### Comparing crystals of three elements by band gaps

Below you will find 10 crystals of three elements. Their band gaps were calculated with PBE, and CP2K was the program used. One detail to keep in mind is that the crystal structures were relaxed with r2SCAN before these calculations were made. Unlike the other columns, the mean atomic mass comes from the formula alone, not from the calculations.

| crystal | structure | band gap (eV) | mean atomic mass (u) |
|---|---|---|---|
| HfAl2O5 | Cmcm | 5.31 | 39.06 |
| ZrAl2O5 | Cmcm | 4.88 | 28.15 |
| SnSiO4 | P2_1/c | 2.00 | 35.13 |
| Al2GaSb3 | Imm2 | 0.78 | 81.49 |
| ZnCdTe2 | P3m1 | 0.69 | 108.25 |
| Ti2AlN3 | C2/m | 0.00 | 27.46 |
| TaNb4N5 | Cm | 0.00 | 62.26 |
| HfTiN2 | P-3m1 | 0.00 | 63.59 |
| Ta2VC3 | P-3m1 | 0.00 | 74.81 |
| Ta3Al3C5 | P6_3/mmc | 0.00 | 62.17 |

Comparing mean atomic mass and band gap in this table, no clear relation between the two appears.